Below are 12 films that contain zinc. The columns give their ionisation energy, surface energy, minimum direct gap and electron affinity. These values come from PBE calculations in GPAW.

```
crystal            crystal structure    film  ionisation energy (eV)  surface energy (J/m²)  minimum direct gap (eV)  electron affinity (eV)
MgZnSeS(11-20)                  P3m1   4.0 Å                   6.379                   0.28                      3.1                   3.278
MgZn4CdO6(010)                    Cm   5.0 Å                   6.363                   0.89                      1.8                   4.563
MgZn2O3(010)                  Cmc2_1  17.0 Å                   6.315                   1.07                      1.6                   4.737
ZnO(11-20)                  wurtzite   9.9 Å                   6.110                   0.89                      1.3                   4.877
ZnGeN2(010)                   Pna2_1  13.0 Å                   5.979                   1.59                      1.5                   4.437
MgZn3Se2S2(11-20)               P3m1   6.0 Å                   5.964                   0.36                      2.4                   3.559
MgZnSe2(10-10)                P6_3mc   3.6 Å                   5.962                   0.28                      2.5                   3.512
Zn2CdS3(100)                   I-4m2   3.9 Å                   5.962                   0.30                      2.4                   3.610
Zn2CdTe3(11-20)                 P3m1   6.7 Å                   5.290                   0.23                      1.6                   3.658
ZnCdHgTe3(010)                  Imm2   4.6 Å                   5.235                   0.14                      1.6                   3.649
Zn2Hg3Te4Se(010)                  Cm   9.0 Å                   5.144                   0.14                      0.9                   4.222
Mg3ZnO4(110)                  P4/mmm  10.7 Å                   4.868                   0.79                      2.8                   2.486
```

Crystals with a larger minimum direct gap mostly have a smaller electron affinity. This is a tendency, not a strict rule. An exception: MgZn2O3(010) has a minimum direct gap of 1.6 eV, above the 0.9 eV of Zn2Hg3Te4Se(010). Its electron affinity, 4.737 eV, is larger than the 4.222 eV of Zn2Hg3Te4Se(010). Compare also MgZn4CdO6(010) with Zn2CdTe3(11-20). The minimum direct gap is larger for MgZn4CdO6(010), at 1.8 eV against 1.6 eV. The electron affinity does not follow. For MgZn4CdO6(010) it is 4.563 eV, and for Zn2CdTe3(11-20) it is 3.658 eV, so it is larger for MgZn4CdO6(010). The largest electron affinity belongs to ZnO(11-20), with 4.877 eV. The smallest belongs to Mg3ZnO4(110), with 2.486 eV.